**Computed density of states near the Fermi level and substitution energy for indium-doped crystals**

The entries in the table are the density of states near the Fermi level and substitution energy of 15 indium-doped crystals, computed with PBE in VASP 6.6.1.

```
crystal     crystal structure                      defect  DOS within 0.4 eV of the Fermi level (states/eV per atom)  substitution energy (eV)
LaAl2Ge2                P-3m1  In-doped, cell of 30 atoms                                                      0.359                     0.991
Al10WMo                  P312  In-doped, cell of 36 atoms                                                      0.195                     1.285
Hf6NiSb2                P-62m  In-doped, cell of 27 atoms                                                      0.724                     1.263
CdSnP2                    R3m  In-doped, cell of 28 atoms                                                      0.167                    -0.246
WSiC2                  P6_3mc  In-doped, cell of 32 atoms                                                      0.375                     2.364
Si8GeC7                    Pm  In-doped, cell of 32 atoms                                                      0.016                     1.023
ScCuSi                  P-62m  In-doped, cell of 27 atoms                                                      0.305                     1.107
Si3Ge                     R-3  In-doped, cell of 32 atoms                                                      0.160                     0.486
Sr3CrN3                P6_3/m  In-doped, cell of 28 atoms                                                      0.203                     2.770
SrZnPdSi2               I-4m2  In-doped, cell of 25 atoms                                                      0.314                     0.461
Li4GaAu2Pb                R3m  In-doped, cell of 32 atoms                                                      0.291                    -0.311
LiAg                     R-3m  In-doped, cell of 32 atoms                                                      0.333                    -0.178
Ti2ZnPd                  P4mm  In-doped, cell of 32 atoms                                                      0.691                     0.285
NiSi2                fluorite  In-doped, cell of 24 atoms                                                      0.289                     1.052
Y2ZnPt                 P4/mmm  In-doped, cell of 32 atoms                                                      0.610                    -0.168
```

Knowing the substitution energy of a crystal in this table tells us little about its density of states near the Fermi level. Of the crystals listed, In-doped Hf6NiSb2 has the highest density of states near the Fermi level, 0.724 states/eV per atom, and In-doped Si8GeC7 the lowest, 0.016 states/eV per atom. Averaged over the 3 crystals that contain zinc, the density of states near the Fermi level is 0.538 states/eV per atom. For the remaining crystals the mean is 0.285 states/eV per atom. In substitution energy, In-doped Al10WMo and In-doped Hf6NiSb2 hardly differ (1.285 eV against 1.263 eV). In density of states near the Fermi level, however, they are well apart, at 0.195 states/eV per atom and 0.724 states/eV per atom.

The defect energies refer to atoms exchanged with the pure elements, and the defects themselves are neutral.